# Density and maximum zone-centre phonon frequency without LO shift across crystals that contain magnesium

Here are 12 crystals that contain magnesium. We calculated their density and maximum zone-centre phonon frequency without LO shift with PET-OMAD-S, using UPET 0.3.1. The mean atomic mass is just the formula, worked out. No calculation needed.

| crystal | structure | density (g/cm³) | max. phonon at Γ, no LO shift (cm⁻¹) | mean atomic mass (u) |
|---|---|---|---|---|
| MgCdAgSn | F-43m | 7.230 | 168 | 91 |
| Mg2Cd | antifluorite | 3.580 | 189 | 54 |
| MgTe2 | Pa-3 | 5.419 | 227 | 93 |
| Na4MgCd | I422 | 2.062 | 228 | 38 |
| MgCdTe2 | P-4m2 | 4.817 | 252 | 98 |
| Mg2CdWTe6 | Pmmn | 5.810 | 279 | 111 |
| LiMgPtSn | F-43m | 8.689 | 340 | 86 |
| Mg2PdPt | C2/m | 9.133 | 357 | 88 |
| MgGeO2 | R-3m | 4.771 | 507 | 32 |
| Mg3ZnO4 | Pm-3m | 4.434 | 521 | 25 |
| MgPdF6 | R-3 | 4.136 | 592 | 31 |
| MgZnP2C2 | Pmm2 | 2.950 | 1191 | 29 |

Now compare the maximum zone-centre phonon frequency without LO shift with the mean atomic mass. A higher maximum zone-centre phonon frequency without LO shift mostly comes with a lower mean atomic mass. But look at Mg2CdWTe6 and Mg2Cd. Mg2CdWTe6 has the higher maximum zone-centre phonon frequency without LO shift, 279 cm⁻¹ against 189 cm⁻¹. Yet its mean atomic mass is higher: 111 u against 54 u. For the maximum zone-centre phonon frequency without LO shift, the two ends are MgZnP2C2 at 1191 cm⁻¹ and MgCdAgSn at 168 cm⁻¹. Mean maximum zone-centre phonon frequency without LO shift: 223 cm⁻¹ for the 5 crystals that contain cadmium, 534 cm⁻¹ for the others.